Using SevenNet 0.13.0 with SevenNet-0+D3(BJ), we calculated the volume per atom, longitudinal speed of sound and bulk modulus of 13 crystals that contain zinc. The results are tabulated here.

```
crystal             volume per atom (Å³)  longitudinal speed of sound (km/s)  bulk modulus (GPa)
Sr2ZnBiP (P2_1/m)                  30.29                                 3.1               31.55
ZnIn2Se2S2 (Cmm2)                  25.33                                 3.5               38.44
ZnCdTe2 (Cm)                       31.24                                 3.2               43.75
ZnGa2Se2S2 (Cmm2)                  22.11                                 4.1               47.87
Mg2Zn3Cd2S7 (R3m)                  21.82                                 5.0               64.37
ZnSe (zinc blende)                 22.74                                 4.3               65.35
ZnAlGaSiAs4 (I-4)                  22.26                                 4.7               67.16
MgZnGeO4 (Cm)                      12.03                                 5.5               96.66
MgZnSiO4 (Cm)                      11.24                                 6.3              106.83
ZnCdSiGeO6 (R3)                    10.35                                 6.2              160.98
Zn4SiSnO8 (F-43m)                  10.86                                 6.2              167.22
MgZnSi2O6 (R3)                      8.97                                 8.2              172.35
ZnO (rock salt)                     9.95                                 6.1              189.33
```

A higher bulk modulus mostly goes with a smaller volume per atom, though not in every case. For ZnSe and ZnGa2Se2S2, the trend is reversed: 65.35 GPa against 47.87 GPa in bulk modulus, but 22.74 Å³ against 22.11 Å³ in volume per atom, so the volume per atom of ZnSe is larger. With 189.33 GPa, the bulk modulus of ZnO is the highest in the set. At the other end, Sr2ZnBiP has 31.55 GPa. On average, bulk modulus is 148.90 GPa for the 6 crystals that contain oxygen and 51.21 GPa for the rest.